The defect formation energy and maximum shift of a host atom shown below for 15 point defects in crystals that contain tellurium were calculated with MACE-MPA-0+D3(BJ), with every run done in MACE.

```
crystal	crystal structure	defect	defect formation energy (eV)	max. shift of a host atom (Å)
WTeS	P-6m2	S-on-Te antisite, −1.2% biaxial strain in the (0001) plane, cell of 24 atoms	-1.5	0.099
BiSbTe3	R-3m	Bi-on-Sb antisite, cell of 30 atoms	-0.3	0.069
WMoTeS3	Imm2	W-on-Mo antisite (site 2 of 2), cell of 24 atoms	0.2	0.067
MgCu2SnTe4	I-4	Cu vacancy (site 1 of 2), cell of 31 atoms	0.3	0.155
ScSb3Te2Se4	R3m	H interstitial, cell of 31 atoms	0.4	0.200
NaSbTe2	R-3m	Cu interstitial, cell of 29 atoms	0.8	0.232
InSbTeSe2	R3m	Se-on-Sb antisite, cell of 35 atoms	1.1	0.336
Sb4Te5Se	Cm	Te vacancy (site 1 of 5), cell of 29 atoms	1.2	0.192
HfGeTe4	Cmc2_1	Ge vacancy, cell of 35 atoms	1.3	0.204
ZnCd3Te2Se2	Cmm2	Cd vacancy (site 1 of 2), cell of 31 atoms	1.5	0.377
AlInCdTe4	I-4	Cd vacancy, cell of 34 atoms	1.7	0.355
Ga3Te2Se	–	Ga-on-Te antisite (site 1 of 4), sheet, cell of 36 atoms	1.8	0.225
Zn6Te2Se3S	P3m1	Zn vacancy (site 5 of 6), cell of 35 atoms	2.6	0.190
W2TeSe2S	P3m1	Se vacancy (site 1 of 2), cell of 23 atoms	2.9	0.216
WMoTeSe3	P3m1	Te-on-W antisite, cell of 24 atoms	3.4	0.400
```

The largest maximum shift of a host atom in the table, 0.400 Å, is found for the Te-on-W antisite in WMoTeSe3. At the other end, the W-on-Mo antisite in WMoTeS3 has the smallest maximum shift of a host atom, 0.067 Å. On the whole, the higher the defect formation energy, the larger the maximum shift of a host atom.

The trend has exceptions. The Zn vacancy in Zn6Te2Se3S has a higher defect formation energy than the Cu interstitial in NaSbTe2 (2.6 eV against 0.8 eV), yet its maximum shift of a host atom, 0.190 Å, is smaller than that of the Cu interstitial in NaSbTe2, 0.232 Å. Averaged over the 4 crystals that contain sulfur, the maximum shift of a host atom is 0.143 Å. For the remaining crystals the mean is 0.250 Å. Here the defects carry no charge, and the energies refer to atoms taken from or given to the pure elements.